# Computed electron affinity, minimum direct gap and ionisation energy for a set of films that contain gallium

Calculated values of electron affinity, minimum direct gap and ionisation energy are given for 10 films that contain gallium. All calculations were carried out in SIESTA at the vdW-DF-C09 level. The crystal structures used here had previously been relaxed with PBEsol.

```
crystal            crystal structure    film  electron affinity (eV)  minimum direct gap (eV)  ionisation energy (eV)
Al3Ga2AsP4(11-20)                R3m   5.8 Å                    5.03                    0.362                     5.4
GaInO3(0001)                     R-3  14.1 Å                    4.57                    1.728                     6.3
GaP(110)                 zinc blende  17.3 Å                    4.20                    1.674                     5.2
AlGa5N6(10-10)                  P31m   4.8 Å                    4.18                    1.435                     5.6
Ga3AsP2(100)                   I-4m2   7.8 Å                    4.05                    1.540                     5.1
GaIn2AsP2(010)                  Imm2  12.3 Å                    3.87                    1.009                     4.9
GaAs(11-20)                 wurtzite   8.0 Å                    3.71                    1.644                     5.2
AlGa2SbAs2(100)               Pmn2_1   4.1 Å                    3.57                    1.654                     5.1
GaInSbN(11-20)                   R3m   3.9 Å                    3.43                    1.714                     5.0
Ba3GaN3(0001)                 P6_3/m   5.7 Å                    1.28                    1.022                     2.2
```

The ionisation energies roughly follow the electron affinities, with the higher ionisation energies found mostly among the crystals of larger electron affinity. Compare Ga3AsP2(100) and GaAs(11-20): the electron affinity is larger for Ga3AsP2(100) (4.05 eV against 3.71 eV), whereas the ionisation energy of Ga3AsP2(100) is lower (5.1 eV against 5.2 eV). This does not follow the tendency. Of the crystals listed, GaInO3(0001) has the highest ionisation energy, 6.3 eV, and Ba3GaN3(0001) has the lowest ionisation energy, 2.2 eV. A mean ionisation energy of 4.3 eV is obtained for the 3 crystals that contain nitrogen, compared with 5.3 eV for the others.